Crystals of the Cu3Au type and their calculated elastic constant C44 and Debye temperature

Calculated values of the elastic constant C44 and Debye temperature are reported for 12 crystals of the Cu3Au type. SIESTA was used throughout, with PW91 as the method.

| crystal | C44 (GPa) | elastic Debye temperature (K) |
|---|---|---|
| TaIr3 | 248.0 | 414 |
| TaCo3 | 175.9 | 477 |
| TaRu3 | 173.7 | 420 |
| Ni3Si | 145.3 | 572 |
| LiPt3 | 102.2 | 295 |
| NiCu3 | 97.7 | 355 |
| ZnPt3 | 89.5 | 258 |
| Cu3Pd | 77.8 | 324 |
| AgPt3 | 77.2 | 238 |
| Cu3Pt | 73.4 | 287 |
| Pt3Pb | 57.4 | 200 |
| LuIn3 | 22.5 | 181 |

In most cases, the Debye temperature is higher where the elastic constant C44 is higher. An exception is found for TaIr3 and Ni3Si. The elastic constant C44 of TaIr3 is higher (248.0 GPa against 145.3 GPa), yet its Debye temperature is lower (414 K against 572 K).